For 10 carbon vacancies I ran PBE calculations in GPAW 26.7.0. The table gives the resulting maximum shift of a host atom, outward shift of the neighbours and defect formation energy.

```
crystal,crystal structure,defect,max. shift of a host atom (Å),mean outward shift of neighbours (Å),defect formation energy (eV)
Si4Ge3C,Pm,"C vacancy (site 1 of 2), cell of 31 atoms",1.58,-0.24,-0.155
Si2C,P3m1,"C vacancy (site 2 of 2), cell of 23 atoms",0.22,-0.10,3.285
TaSiC2,R3m,"C vacancy (next to 3 Si and 1 Ta), cell of 27 atoms",0.37,-0.09,1.501
SiC,P6_3mc,"C vacancy (site 3 of 3), cell of 47 atoms",0.07,0.01,3.908
HfC,P6_3mc,"C vacancy (site 2 of 2), cell of 31 atoms",0.18,0.01,1.990
W2Mo3C5,P-6m2,"C vacancy (site 1 of 3), cell of 39 atoms",0.03,0.02,2.459
Si5SnC6,Cm,"C vacancy (site 5 of 6), cell of 23 atoms",0.16,0.02,4.078
TiTaC2,P4/mmm,"C vacancy (next to 4 Ta and 2 Ti), cell of 31 atoms",0.09,0.09,0.686
HfTiC2,R-3m,"C vacancy, cell of 27 atoms",0.14,0.09,0.904
TaVC2,P4/mmm,"C vacancy (next to 4 Ta and 2 V), cell of 31 atoms",0.13,0.09,0.508
```

The maximum shift of a host atom is largest for the C vacancy in Si4Ge3C, with 1.58 Å, and smallest for the C vacancy in W2Mo3C5, with 0.03 Å. A larger outward shift of the neighbours tends to go with a smaller maximum shift of a host atom, though not in every case. The C vacancy in HfTiC2 and the C vacancy in SiC go against this. The C vacancy in HfTiC2 has the larger outward shift of the neighbours (0.09 Å against 0.01 Å), yet its maximum shift of a host atom is larger: 0.14 Å against 0.07 Å. I see one more departure in the C vacancy in TaVC2 and the C vacancy in W2Mo3C5. Although the C vacancy in TaVC2 has the larger outward shift of the neighbours at 0.09 Å (the C vacancy in W2Mo3C5: 0.02 Å), the maximum shift of a host atom of the C vacancy in TaVC2 is larger, at 0.13 Å compared with 0.03 Å for the C vacancy in W2Mo3C5. Defect energies are for neutral defects, with atoms exchanged with the pure elements.